Calculations with r2SCAN+rVV10 in VASP 6.6.1 were carried out for 6 crystals of space group P4/mmm, and the resulting density and volume per atom are tabulated below. It should be kept in mind that the mean atomic mass depends only on the formula and is not a computed result.

```
crystal,mean atomic mass (u),density (g/cm³),volume per atom (Å³)
GaInTe2,110,6.63,27.542
AlPb,117,7.96,24.431
LaLuS2,94,7.01,22.383
CdHgS2,94,7.63,20.514
PtRh,149,17.14,14.435
MgScNO,25,3.91,10.544
```

If the crystals are compared pairwise, the one with the higher mean atomic mass mostly also has the higher density. The trend does not hold for GaInTe2 and CdHgS2: although GaInTe2 has the higher mean atomic mass of the two (110 u against 94 u), its density of 6.63 g/cm³ is lower than the 7.63 g/cm³ of CdHgS2. That GaInTe2 is less dense than CdHgS2 follows from the volumes per atom, 27.542 Å³ and 20.514 Å³. The larger volume of GaInTe2 outweighs the effect of its heavier atoms. Of the crystals listed, PtRh has the highest density (17.14 g/cm³), while MgScNO has the lowest density (3.91 g/cm³).